## Computed effective hole mass and elastic constant C13 of crystals that contain strontium

The effective hole mass and elastic constant C13 shown here were obtained from PBEsol calculations in the unnamed code for 8 crystals that contain strontium. It should be kept in mind that calculations of this kind cannot tell whether every one of these crystals can be made. Some have only been proposed on paper.

```
crystal,hole mass (mₑ),C13 (GPa)
Sr5TeSe4 (I4/m),0.39,14
Sr2MnPbO6 (P-3m1),2.68,19
Sr2MnSnO6 (P-3m1),2.88,19
SrCaS2 (P4/mmm),0.48,20
Sr2MnGeO6 (P-3m1),2.81,24
SrLiP (P-62m),0.29,29
SrMgF4 (P4/mmm),2.09,48
SrPbO2 (P-3m1),0.73,53
```

Within this set of crystals, elastic constant C13 and effective hole mass showed no clear connection.